## Calculated outward shift of the neighbours and maximum shift of a host atom of point defects in crystals that contain silicon

We report the outward shift of the neighbours and maximum shift of a host atom of 8 point defects in crystals that contain silicon, calculated at the Tersoff level with LAMMPS.

\begin{tabular}{lrrrr}
\hline
crystal & crystal structure & defect & mean outward shift of neighbours (Å) & max. shift of a host atom (Å) \\
\hline
Si5Ge & Imm2 & Si vacancy (next to 2 Ge and 2 Si), cell of 29 atoms & -0.1 & 0.53 \\
Si7C & C2/m & Si vacancy (site 1 of 7), cell of 31 atoms & 0.1 & 0.47 \\
Si7Ge3 & C2 & Si vacancy (site 3 of 4), cell of 29 atoms & 0.2 & 0.24 \\
Si5Ge3 & R3m & Ge vacancy (site 3 of 3), cell of 31 atoms & 0.2 & 0.24 \\
SiC & R3m & Si-on-C antisite (site 3 of 5), cell of 40 atoms & 0.1 & 0.21 \\
Si3Ge & Cmcm & Si-on-Ge antisite, +2.4\% biaxial strain in the (010) plane, cell of 32 atoms & 0.0 & 0.04 \\
SiGe3 & P2\_1/m & Si-on-Ge antisite (site 1 of 3), +2\% biaxial strain in the (001) plane, cell of 32 atoms & 0.0 & 0.04 \\
SiGe & Pmma & Si-on-Ge antisite, cell of 32 atoms & 0.0 & 0.04 \\
\hline
\end{tabular}

Comparison of the maximum shift of a host atom with the outward shift of the neighbours reveals no consistent trend across these crystals.